Mean nearest-neighbour distance and electronic permittivity of crystals of space group Cm

All the values in the table below come from calculations, not measurements: PBE in VASP 6.6.1 was used to work out the mean nearest-neighbour distance and electronic permittivity of 13 crystals of space group Cm.

```
crystal     mean nearest-neighbour distance (Å)  electronic relative permittivity
Al4As3P                                   2.434                             9.176
Y2HfTiO7                                  1.955                             3.843
ZnBeO2                                    1.744                             3.806
Al2Ga2AsP3                                2.395                             9.904
TaNbO5                                    1.885                             3.975
CaMgC4                                    1.631                             4.186
ZrHfPb2O6                                 2.124                             5.820
Al2SbP                                    2.464                            10.427
Al2AsP                                    2.409                             8.813
AlGaInP3                                  2.409                             9.892
ZrTiPb2O6                                 2.026                             6.261
Mg3BeO4                                   1.821                             3.053
Al2GaInO6                                 1.873                             3.678
```

In most cases, a crystal whose mean nearest-neighbour distance is larger also has a higher electronic permittivity. Compare Al2GaInO6 with CaMgC4. Although Al2GaInO6 has the larger mean nearest-neighbour distance of the two (1.873 Å and 1.631 Å), its electronic permittivity of 3.678 is lower than the 4.186 of CaMgC4. Al4As3P and Al2Ga2AsP3 form another exception: Al4As3P has the larger mean nearest-neighbour distance (2.434 Å against 2.395 Å), yet its electronic permittivity of 9.176 is lower than that of Al2Ga2AsP3, which is 9.904. If we pick out the 5 crystals that contain phosphorus, their average electronic permittivity is 9.642. For the others, it is 4.328.

Calculations of this kind do not tell us whether all of these crystals can actually be made, and some exist only on paper.